### Films that contain aluminium: calculated minimum direct gap, ionisation energy and electron affinity

Below are 11 films that contain aluminium. For each one, VASP 6.6.1 calculations at the optB86b-vdW level give the minimum direct gap, ionisation energy and electron affinity shown. The structures come from an earlier relaxation with PBEsol, not with the method used here.

\begin{tabular}{lrrrrr}
\hline
crystal & crystal structure & film & minimum direct gap (eV) & ionisation energy (eV) & electron affinity (eV) \\
\hline
AlP(11-20) & wurtzite & 9.7 Å & 1.93 & 5.93 & 4.06 \\
Al3AsP2(100) & – & 8 Å, As at the surface & 1.61 & 5.78 & 4.48 \\
AlTlAsP(11-20) & P3m1 & 6.2 Å & 0.88 & 5.33 & 4.86 \\
ZnAlPS(11-20) & – & 13 Å, P at the surface & 2.06 & 5.96 & 4.17 \\
Zn7Al7P5S7N2(11-20) & – & 13 Å, N at the surface & 1.76 & 5.52 & 3.79 \\
Zn7Al7Sb2P5S7(11-20) & – & 13 Å, Sb at the surface & 1.72 & 5.59 & 4.05 \\
NaAlO2(11-20) & R-3m & 8.6 Å & 2.94 & 5.14 & 2.21 \\
AlSb(110) & zinc blende & 13.1 Å & 1.23 & 4.97 & 4.33 \\
Zn7Al7As2P5S7(11-20) & – & 13 Å, As at the surface & 2.06 & 5.89 & 4.12 \\
AlIn2Cu3O6(100) & – & 14 Å, O at the surface & 0.20 & 5.89 & 5.68 \\
AlInAs2(11-20) & R3m & 12.5 Å & 1.10 & 5.23 & 4.20 \\
\hline
\end{tabular}

Of all entries, NaAlO2(11-20) shows the largest minimum direct gap (2.94 eV) and AlIn2Cu3O6(100) the smallest (0.20 eV). As the minimum direct gap rises, the electron affinity tends to fall. ZnAlPS(11-20) does not fit this tendency: its minimum direct gap is larger than that of Zn7Al7Sb2P5S7(11-20) (2.06 eV against 1.72 eV), yet its electron affinity is larger, 4.17 eV against 4.05 eV.